# Ionisation energy, electron affinity and minimum direct gap of films with (11-20) faces

This section reports calculated values of the ionisation energy, electron affinity and minimum direct gap for 11 films with (11-20) faces. All calculations were carried out in GPAW at the HSE06@PBE level. The crystal structures had been relaxed with LDA beforehand.

| crystal | crystal structure | film | ionisation energy (eV) | electron affinity (eV) | minimum direct gap (eV) |
|---|---|---|---|---|---|
| HfSiC2(11-20) | P3m1 | 10.0 Å | 4.120 | 2.0 | 2.07 |
| Zn4SeS3(11-20) | P3m1 | 3.8 Å | 6.977 | 2.8 | 4.22 |
| ZnTe(11-20) | wurtzite | 8.5 Å | 5.799 | 2.8 | 3.09 |
| Mg2SeS(11-20) | R3m | 14.2 Å | 6.850 | 2.9 | 3.92 |
| YAgSe2(11-20) | P3m1 | 8.3 Å | 5.769 | 3.0 | 2.78 |
| Zn2SeS(11-20) | P3m1 | 9.6 Å | 6.518 | 3.1 | 3.40 |
| CsICl2(11-20) | R-3m | 6.0 Å | 6.741 | 3.3 | 3.68 |
| MgZn3O4(11-20) | P3m1 | 4.8 Å | 7.216 | 3.5 | 3.70 |
| GaP(11-20) | wurtzite | 7.6 Å | 5.962 | 3.5 | 2.57 |
| MgGeO3(11-20) | R-3 | 4.9 Å | 8.161 | 3.7 | 4.62 |
| Ga2AsP(11-20) | R3m | 9.7 Å | 5.465 | 4.1 | 1.87 |

Of all crystals listed, MgGeO3(11-20) shows the largest minimum direct gap (4.62 eV). At the other end of the range stands Ga2AsP(11-20), with 1.87 eV. The ionisation energy and the minimum direct gap show a broad tendency to go together. Crystals with a higher ionisation energy mostly also have a larger minimum direct gap. A counterexample is provided by MgZn3O4(11-20) and Zn4SeS3(11-20). The former has the higher ionisation energy, 7.216 eV as opposed to 6.977 eV, but the smaller minimum direct gap, 3.70 eV as opposed to 4.22 eV.